# Crystals of space group Cm that contain arsenic: density and volume per atom

Using the unnamed code and PBE, I worked out the density and volume per atom of 11 crystals of space group Cm that contain arsenic. The results are gathered in the table. The mean atomic mass in the table follows from the formula alone, not from any calculation.

<table>
<tr><th>crystal</th><th>density (g/cm³)</th><th>mean atomic mass (u)</th><th>volume per atom (Å³)</th></tr>
<tr><td>ScBAs2</td><td>4.87</td><td>51.40</td><td>17.5</td></tr>
<tr><td>GaB5Sb3As3</td><td>5.63</td><td>59.48</td><td>17.6</td></tr>
<tr><td>Al4As2PN</td><td>3.32</td><td>37.84</td><td>18.9</td></tr>
<tr><td>Ga4As2PN</td><td>5.03</td><td>59.21</td><td>19.6</td></tr>
<tr><td>Al2Ga2AsP3</td><td>3.48</td><td>45.16</td><td>21.5</td></tr>
<tr><td>AlGaAsP</td><td>3.79</td><td>50.65</td><td>22.2</td></tr>
<tr><td>In4As2PN</td><td>5.46</td><td>81.76</td><td>24.9</td></tr>
<tr><td>Sn5SbAs6</td><td>6.14</td><td>97.07</td><td>26.3</td></tr>
<tr><td>Sr2Ca2LiGaAs4</td><td>3.97</td><td>63.17</td><td>26.4</td></tr>
<tr><td>Sr3CaLiGaAs4</td><td>4.14</td><td>67.93</td><td>27.2</td></tr>
<tr><td>AlIn5As6</td><td>5.10</td><td>87.55</td><td>28.5</td></tr>
</table>

The density and the mean atomic mass largely move in step: the higher the one, the higher the other, as a rule. ScBAs2 and Sr2Ca2LiGaAs4 break the pattern. With 4.87 g/cm³, ScBAs2 has the higher density (against 3.97 g/cm³ for Sr2Ca2LiGaAs4), while its mean atomic mass of 51.40 u is lower than the 63.17 u of Sr2Ca2LiGaAs4. The atoms of Sr2Ca2LiGaAs4 are heavier on average, yet it is less dense than ScBAs2. The reason is that they take up more room: 26.4 Å³ per atom against 17.5 Å³. Density is the mean atomic mass divided by the volume per atom, so the extra volume more than cancels the extra mass. Nearly equal densities need not mean similar mean atomic masses. Ga4As2PN has 5.03 g/cm³ and 59.21 u, AlIn5As6 has 5.10 g/cm³ and 87.55 u.